Listed below are the mean nearest-neighbour distance and density of 20 crystals that contain tellurium, as calculated with SevenNet-0+D3(BJ) in SevenNet 0.13.0. The mean atomic mass is not a result of the calculations. It follows directly from the chemical formula.

| crystal | structure | mean nearest-neighbour distance (Å) | density (g/cm³) | mean atomic mass (u) |
|---|---|---|---|---|
| BeTe | zinc blende | 2.420 | 5.2 | 68 |
| MgTe | wurtzite | 2.778 | 3.8 | 76 |
| Sr2ZnTeO6 | C2/m | 2.072 | 6.1 | 46 |
| BiSbTe2S | R3m | 2.970 | 6.9 | 124 |
| Ga8Te3Se3S2 | Cm | 2.453 | 5.0 | 78 |
| InTe | R3m | 2.826 | 5.7 | 121 |
| GaInTe2 | P6_3mc | 2.698 | 5.6 | 110 |
| HgTe | zinc blende | 2.840 | 7.7 | 164 |
| InTe | P-6m2 | 2.826 | 5.7 | 121 |
| ZnBeTe2 | P-4m2 | 2.479 | 5.5 | 82 |
| Sr2CaTeO6 | C2/m | 2.093 | 5.2 | 44 |
| CdHg4Te5 | I-4m2 | 2.835 | 7.3 | 155 |
| RbNaTe | half-Heusler | 3.429 | 3.2 | 79 |
| Sb3AsTe3Se3 | R3m | 2.885 | 6.3 | 106 |
| BiSb3Te3Se3 | R3m | 2.950 | 6.8 | 119 |
| Bi2Sb2Te3Se3 | Cm | 2.925 | 7.1 | 128 |
| SrLi3AlTe4 | P-43m | 2.749 | 3.9 | 72 |
| Mg4TeSe3 | P3m1 | 2.589 | 3.5 | 58 |
| ZnCd2Te3 | I-4m2 | 2.735 | 5.8 | 112 |
| In2Sb2Te3Se3 | Cm | 2.835 | 6.4 | 109 |

- At the top end of the density range stands HgTe with 7.7 g/cm³. The bottom end is RbNaTe with 3.2 g/cm³.
- As a tendency, mean atomic mass and density rise together. Entries with a higher mean atomic mass generally show a higher density.
- For RbNaTe and Sr2ZnTeO6 the tendency is reversed: mean atomic mass 79 u against 46 u, density 3.2 g/cm³ against 6.1 g/cm³, so RbNaTe has the higher mean atomic mass but the lower density.
- Because density is mean atomic mass over volume per atom, RbNaTe can be less dense than Sr2ZnTeO6 while having the heavier atoms. Each atom of RbNaTe occupies 41.367 Å³, whereas in Sr2ZnTeO6 it occupies 12.732 Å³.
- In the comparison of InTe (R3m) with In2Sb2Te3Se3, the tendency breaks down as well. The mean atomic mass is higher for InTe (R3m) (121 u) than for In2Sb2Te3Se3 (109 u), but the density of InTe (R3m), 5.7 g/cm³, is lower than the 6.4 g/cm³ found for In2Sb2Te3Se3.
- Although the atoms of InTe (R3m) are heavier than those of In2Sb2Te3Se3, InTe (R3m) has the lower density. Its volume per atom of 35.385 Å³, compared with 28.258 Å³, explains this fully.

Not all of the crystals here are known to be makeable, and calculations like these cannot show it. Some exist only on paper.